For 6 crystals that contain antimony, we calculated the volume per atom, effective hole mass and effective electron mass with RPBE+D3 in VASP, and the results are listed in the table.

| crystal | structure | volume per atom (Å³) | hole mass (mₑ) | electron mass (mₑ) |
|---|---|---|---|---|
| InAlSb2 | Pmn2_1 | 32.6 | 0.08 | 0.04 |
| BiSbTe2Se | R3m | 32.3 | 0.25 | 0.16 |
| BiSbTeSe2 | R3m | 30.4 | 0.26 | 0.13 |
| Al2SbAs | P-4m2 | 26.4 | 0.20 | 0.14 |
| Al4SbAs3 | P3m1 | 24.8 | 0.27 | 0.15 |
| Ag3Bi2SbS6 | P-3m1 | 22.2 | 0.29 | 0.24 |

If we sort the table by volume per atom, InAlSb2 comes out on top with 32.6 Å³ and Ag3Bi2SbS6 at the bottom with 22.2 Å³. In most cases, going to a crystal with a larger volume per atom brings a smaller effective hole mass. The tendency does not hold everywhere. Take BiSbTe2Se and Al2SbAs: BiSbTe2Se has the larger volume per atom, 32.3 Å³ against 26.4 Å³, but its effective hole mass of 0.25 mₑ is larger than the 0.20 mₑ of Al2SbAs.